For 13 crystals that contain germanium I calculated the formation energy and volume per atom with rev-vdW-DF2, using CP2K. The results are in the table. The mean atomic mass was not a result of the calculations but followed from the formula.

```
crystal     structure  formation energy (eV/atom)  mean atomic mass (u)  volume per atom (Å³)
Si5Ge3PbC3       P3m1                       0.195                    50                16.320
Si3GeC4          P3m1                       0.063                    26                11.163
Ge3Sn             R3m                       0.053                    84                27.303
ZrSi4Ge2C3        R3m                       0.042                    38                14.786
SiGe3Sn2N8         Pm                      −0.010                    43                13.587
Zr2Si4GeC5       P3m1                      −0.062                    36                13.232
Si6GeC5          P3m1                      −0.073                    25                12.318
InGeSbTe4         R3m                      −0.098                   117                30.985
Ge3N4          P6_3/m                      −0.125                    39                12.805
PtGe2        fluorite                      −0.273                   113                19.043
Li7Ge2           Cmmm                      −0.312                    22                15.755
ZrHfTi2Ge4       Pmm2                      −0.494                    82                17.870
ScGeSbSe4       I-4m2                      −0.663                    79                25.630
```

Crystals with a larger volume per atom mostly had a higher mean atomic mass as well. One exception was Li7Ge2: its volume per atom was larger than that of Ge3N4 (15.755 Å³ against 12.805 Å³), yet its mean atomic mass was lower (22 u against 39 u). I split the table into the 6 crystals that contain silicon and the remainder. The mean volume per atom was 13.568 Å³ for the first group and 21.342 Å³ for the second.